# Calculated mean nearest-neighbour distance and density for crystals of space group Pm

This table covers 14 crystals of space group Pm. Their mean nearest-neighbour distance and density come from PBEsol calculations run in VASP. Of the quantities shown, the mean atomic mass is the one set by the formula alone.

| crystal | mean nearest-neighbour distance (Å) | mean atomic mass (u) | density (g/cm³) |
|---|---|---|---|
| Zn3CdS4 | 2.341 | 54.6 | 4.4 |
| Zr3Si2GeN8 | 1.852 | 36.8 | 4.5 |
| Si3GeSn2N8 | 1.791 | 36.2 | 4.8 |
| MgCo3O4 | 1.910 | 33.1 | 5.0 |
| Ti3Al5Co4 | 2.511 | 42.9 | 5.4 |
| Ba2Sc4ZrNbO12 | 2.130 | 41.5 | 5.5 |
| Zn2TeSe | 2.490 | 84.3 | 5.6 |
| TiMoCN | 2.082 | 42.5 | 7.2 |
| TiTaSiGe | 2.522 | 82.4 | 8.9 |
| Ni2IrSi2Ge | 2.369 | 73.1 | 9.6 |
| Pd3PtSiGe3 | 2.462 | 95.0 | 10.1 |
| NiPdPt2Si2Ge2 | 2.400 | 94.6 | 10.6 |
| Ta4NbCr3C4 | 2.047 | 85.1 | 11.6 |
| CoIrSi | 2.346 | 93.1 | 12.9 |

- The highest density in the table belongs to CoIrSi, at 12.9 g/cm³, and the lowest to Zn3CdS4, at 4.4 g/cm³.
- The mean atomic mass and the density mostly rise together across the table.
- Zn3CdS4 and MgCo3O4 run against this tendency: Zn3CdS4 has the higher mean atomic mass (54.6 u against 33.1 u), yet its density is lower, 4.4 g/cm³ against 5.0 g/cm³.
- Heavier atoms would raise the density of Zn3CdS4, but they take up more room: 20.6 Å³ per atom for Zn3CdS4, 11.0 Å³ for MgCo3O4. As density is mean atomic mass over volume per atom, the volume wins and Zn3CdS4 is less dense.
- Zn2TeSe is a further exception. Its mean atomic mass is higher than that of Ni2IrSi2Ge (84.3 u against 73.1 u), yet its density is lower than that of Ni2IrSi2Ge (5.6 g/cm³ against 9.6 g/cm³).
- The lower density of Zn2TeSe comes from its larger volume per atom, 25.1 Å³ compared with 12.6 Å³ for Ni2IrSi2Ge. This more than offsets its heavier atoms, because density is mass over volume per atom.
- Of the crystals listed, 3 contain nitrogen. Their mean density is 5.5 g/cm³, while that of the others is 8.1 g/cm³.